Calculated values of ionisation energy and band gap for films that contain magnesium

The following table holds the ionisation energy and band gap of 17 films that contain magnesium. Each value was obtained from an LDA calculation in SIESTA 5.4.2. Before these calculations, the structures were relaxed with PBEsol.

| crystal | crystal structure | film | ionisation energy (eV) | band gap (eV) |
|---|---|---|---|---|
| Mg3Zn2O5(100) | C2/m | 8.7 Å | 4.253 | 0.18 |
| Mg2SiSnN4(100) | I-4 | 4.7 Å | 4.605 | 0.89 |
| MgZnO2(100) | Pmmn | 6.0 Å | 4.894 | 1.04 |
| MgGeN2(100) | Pna2_1 | 13.7 Å | 4.936 | 1.42 |
| Mg2SeS(010) | Pmmn | 21.3 Å | 5.044 | 1.75 |
| Mg4ZnO5(010) | Immm | 6.3 Å | 5.110 | 2.95 |
| Mg5TeS4(100) | I-4m2 | 6.2 Å | 5.111 | 1.85 |
| Mg2HgSi3N6(110) | – | 10 Å, Hg at the surface | 5.513 | 2.25 |
| MgCd3Te4(11-20) | R3m | 9.2 Å | 5.537 | 1.75 |
| MgZn2CdO4(11-20) | P3m1 | 6.6 Å | 5.810 | 1.38 |
| Mg4TeSe3(010) | Cm | 6.5 Å | 6.083 | 2.67 |
| MgCdSe2(11-20) | P3m1 | 6.4 Å | 6.180 | 2.25 |
| MgZn2S3(11-20) | P3m1 | 3.9 Å | 6.236 | 3.24 |
| MgSe(10-10) | wurtzite | 7.3 Å | 6.535 | 2.77 |
| MgGeO3(001) | C2/m | 12.5 Å | 6.602 | 2.35 |
| MgTa2O6(001) | P4_2/mnm | 13.8 Å | 7.563 | 2.54 |
| MgF2(110) | rutile | 9.8 Å | 8.966 | 5.66 |

- The ionisation energy is highest for MgF2(110) (8.966 eV). It is lowest for Mg3Zn2O5(100) (4.253 eV).
- On the whole, the crystals with the larger band gap are also those with the higher ionisation energy.
- Compare Mg4ZnO5(010) with MgCdSe2(11-20). The band gap is 2.95 eV for Mg4ZnO5(010) and 2.25 eV for MgCdSe2(11-20). The ionisation energy, however, is 5.110 eV for Mg4ZnO5(010) and 6.180 eV for MgCdSe2(11-20), so it is lower for Mg4ZnO5(010).